**Table of lattice parameter a and density, crystals of space group Fd-3m that contain oxygen**

The table below lists the lattice parameter a and density of 14 crystals of space group Fd-3m that contain oxygen, calculated with SevenNet-0 in SevenNet. The mean atomic mass is not a product of the calculations. It is fixed by the chemical formula.

| crystal | a (Å) | density (g/cm³) | mean atomic mass (u) |
|---|---|---|---|
| CaMgO2 | 9.13 | 3.360 | 24.1 |
| LiTe2O6 | 10.42 | 4.203 | 39.8 |
| NaTe2O6 | 10.43 | 4.381 | 41.6 |
| CuO2 | 8.24 | 4.533 | 31.8 |
| Fe3O4 | 8.56 | 4.901 | 33.1 |
| Y2Si2O7 | 9.70 | 5.037 | 31.5 |
| Zn3O4 | 8.56 | 5.513 | 37.2 |
| Lu2Ti2O7 | 10.04 | 7.318 | 50.7 |
| Y2Pb2O7 | 10.81 | 7.408 | 64.0 |
| CsOs2O6 | 10.28 | 7.450 | 67.7 |
| Lu2Zr2O7 | 10.46 | 7.480 | 58.6 |
| Pb2P2O7 | 10.08 | 7.631 | 53.5 |
| Sc2Os2O7 | 9.97 | 7.813 | 52.9 |
| In2Os2O7 | 10.16 | 9.147 | 65.6 |

The lattice parameter a ranges from 8.24 Å for CuO2 to 10.81 Å for Y2Pb2O7. There is a general tendency for the mean atomic mass to be higher in crystals whose lattice parameter a is larger. Comparing LiTe2O6 with Pb2P2O7 gives a counterexample. The lattice parameter a is larger for LiTe2O6 (10.42 Å against 10.08 Å), while the mean atomic mass is lower (39.8 u against 53.5 u). LiTe2O6 and Lu2Zr2O7 have nearly the same lattice parameter a (10.42 Å and 10.46 Å) but clearly different values of the mean atomic mass (39.8 u and 58.6 u).